Calculated minimum direct gaps (method r2SCAN+rVV10, code VASP) are tabulated for 14 crystals that contain gallium. All calculations start from structures previously relaxed with r2SCAN+D3(BJ). The mean atomic mass is not a result of the calculations. It follows from the formula. Synthesisability is outside the scope of these calculations, and some entries are hypothetical.

| crystal | structure | mean atomic mass (u) | minimum direct gap (eV) |
|---|---|---|---|
| GaB3N4 | C2/m | 19.8 | 2.197 |
| Ga3In3TeSe5 | Cm | 89.7 | 0.949 |
| Al2GaTe3 | C2/m | 84.4 | 1.747 |
| GaInSe2 | P-3m1 | 85.6 | 0.910 |
| GaB7N8 | Imm2 | 16.1 | 2.172 |
| Ga2TeS2 | I4_1md | 66.2 | 2.557 |
| Ga5InSe6 | Cm | 78.1 | 1.228 |
| Ga5InTe6 | Cm | 102.4 | 0.936 |
| Ga2In4TeSe5 | Cm | 93.4 | 0.699 |
| Ga3InSe4 | Cm | 80.0 | 1.127 |
| GaSbTeSe2 | R3m | 95.4 | 0.662 |
| GaB3PN3 | P3m1 | 21.9 | 0.768 |
| GaB3N4 | Imm2 | 19.8 | 2.548 |
| GaIn3Se3S | P3m1 | 85.4 | 0.908 |

In the table, GaSbTeSe2 has the smallest minimum direct gap, 0.662 eV, and Ga2TeS2 the largest, 2.557 eV. A larger minimum direct gap mostly goes with a lower mean atomic mass. Compare Ga3In3TeSe5 and GaB3PN3: minimum direct gap 0.949 eV and 0.768 eV, mean atomic mass 89.7 u and 21.9 u. Despite the larger minimum direct gap, Ga3In3TeSe5 has the higher mean atomic mass. Of the entries, 7 contain selenium. Their mean minimum direct gap is 0.926 eV, compared with 1.846 eV for the remainder. With almost equal minimum direct gaps, 2.557 eV and 2.548 eV, Ga2TeS2 and GaB3N4 (Imm2) still differ clearly in mean atomic mass: 66.2 u against 19.8 u.